Computed Young's modulus, elastic constant C11 and formation energy for crystals that contain vanadium

We report here the Young's modulus, elastic constant C11 and formation energy of 9 crystals that contain vanadium, as calculated at the PET-OMAD-S level in UPET.

\begin{tabular}{lrrr}
\hline
crystal & Young's modulus (GPa) & C11 (GPa) & formation energy (eV/atom) \\
\hline
Ta4VC5 (I4/mmm) & 419 & 520.32 & -0.631 \\
VMo (CsCl type) & 142 & 340.13 & -0.129 \\
Ta5VC6 (P-3m1) & 417 & 509.88 & -0.648 \\
Ta4NbVN6 (P-6) & 428 & 477.39 & -1.265 \\
V3Au (Pm-3n) & 187 & 339.51 & -0.090 \\
Ta3Nb2VN6 (P321) & 414 & 464.98 & -1.290 \\
VGaC2 (P6\_3mc) & 152 & 272.71 & 0.407 \\
Ta2Nb2VN5 (P-6m2) & 498 & 556.83 & -1.334 \\
Hf2VCN2 (P3m1) & 391 & 447.59 & -1.421 \\
\hline
\end{tabular}

Broadly speaking, the Young's modulus follows the elastic constant C11: where one is higher, the other is usually higher. The comparison of Ta4VC5 with Ta4NbVN6 runs counter to this trend. Although Ta4VC5 has the higher elastic constant C11 of the two (520.32 GPa against 477.39 GPa), its Young's modulus is lower (419 GPa against 428 GPa). Separating the table into the 5 crystals that contain tantalum and the others gives mean elastic constants C11 of 505.88 GPa and 349.99 GPa respectively.